### Table of elastic constant C11, elastic constant C44 and minimum optical phonon frequency for crystals of space group P-3m1 that contain oxygen

The table below lists the elastic constant C11, elastic constant C44 and minimum optical phonon frequency of 9 crystals of space group P-3m1 that contain oxygen, calculated with rigid-ion Morse in LAMMPS.

| crystal | C11 (GPa) | C44 (GPa) | min. optical phonon at Γ (cm⁻¹) |
|---|---|---|---|
| CoNi5O6 | 339 | 109.7 | 86.67 |
| BaSr2Ti3O9 | 313 | 80.1 | 122.56 |
| Sr3Ti2SnO9 | 299 | 85.9 | 115.89 |
| Ba3Ti2SnO9 | 297 | 77.8 | 116.58 |
| Ba2CaSn3O9 | 279 | 87.6 | -54.18 |
| Ba2SrSn3O9 | 279 | 89.8 | 96.36 |
| Sr2Li2Mg2O5 | 152 | 65.5 | 90.57 |
| Mg2GeO4 | 146 | 53.8 | 47.65 |
| BaSr2O3 | 114 | 53.0 | 88.83 |

The elastic constant C11 ranges from 114 GPa for BaSr2O3 to 339 GPa for CoNi5O6. In most cases, the crystals whose elastic constant C44 is higher are also those whose elastic constant C11 is higher. One exception is Ba2SrSn3O9, whose elastic constant C44 of 89.8 GPa is higher than the 80.1 GPa of BaSr2Ti3O9, whilst its elastic constant C11, 279 GPa, is lower than 313 GPa. Averaged over the 3 crystals that contain titanium, the elastic constant C11 comes to 303 GPa. The other crystals average 218 GPa.

The table writes imaginary phonon frequencies as negative numbers. Any such entry tells us that this form of the structure is not stable.